Calculated density and mean nearest-neighbour distance of crystals of three elements

The table lists the density and mean nearest-neighbour distance of 10 crystals of three elements, calculated with CHGNet 0.3.0 in the chgnet package. The listed mean atomic mass derives from composition alone, not from the calculations.

```
crystal   structure  mean atomic mass (u)  density (g/cm³)  mean nearest-neighbour distance (Å)
PtTeS         F-43m                 118.2            7.894                                2.522
La3InN        Pm-3m                 109.1            6.622                                2.790
Ga2GeTe4      I-4m2                 103.2            6.136                                2.801
VNiPt          Imm2                 101.6           12.813                                2.577
AlNi2Ag       F-43m                  63.1            8.002                                2.571
HfSiO4       I4_1md                  45.1            7.237                                1.824
TiCoSi         Pnma                  45.0            5.686                                2.395
InAlN2       Pmc2_1                  42.5            5.382                                1.976
MgZn3O4        Amm2                  35.6            4.574                                1.973
Mg3CdO4       Pm-3m                  31.2            4.717                                2.222
```

Across the table, a higher mean atomic mass and a higher density generally occur together. Compared with AlNi2Ag, La3InN has a higher mean atomic mass (109.1 u versus 63.1 u) and yet a lower density (6.622 g/cm³ versus 8.002 g/cm³). The lower density of La3InN comes from the space its atoms occupy: 27.36 Å³ per atom, against 13.09 Å³ for AlNi2Ag. This outweighs their greater mass. Ga2GeTe4 and VNiPt have nearly the same mean atomic mass, 103.2 u and 101.6 u, but their density differs clearly, 6.136 g/cm³ against 12.813 g/cm³.